Table of maximum atomic spin moment and density of states at the Fermi level for crystals that contain nickel

For 6 crystals that contain nickel, the maximum atomic spin moment and density of states at the Fermi level were calculated with PBE using Quantum ESPRESSO, and the results are given in the following table. The column of mean atomic mass followed from the formula alone and was not part of the calculated results.

| crystal | max. spin moment of an atom (μB) | DOS at the Fermi level (states/eV per atom) | mean atomic mass (u) |
|---|---|---|---|
| Sr2NiIrO6 (I4/m) | 1.664 | 0.1 | 52 |
| FeNi3 (Cu3Au type) | 2.958 | 0.8 | 58 |
| Fe5Co3Ni2 (Cmmm) | 2.790 | 1.0 | 57 |
| Co3Ni2Ru5 (Cmmm) | 1.163 | 1.2 | 80 |
| MnNi4Pd2Pt (Pmmm) | 3.523 | 1.4 | 87 |
| Co3Ni2Pd5 (Cmmm) | 2.053 | 1.4 | 83 |

Averaged over the 3 crystals that contain cobalt, the density of states at the Fermi level was 1.2 states/eV per atom, and over the remaining ones 0.8 states/eV per atom. On the whole, where the density of states at the Fermi level was higher, the mean atomic mass was higher too. This tendency did not hold for Fe5Co3Ni2 and FeNi3. Although Fe5Co3Ni2 had the higher density of states at the Fermi level (1.0 states/eV per atom against 0.8 states/eV per atom), its mean atomic mass of 57 u was lower than the 58 u of FeNi3.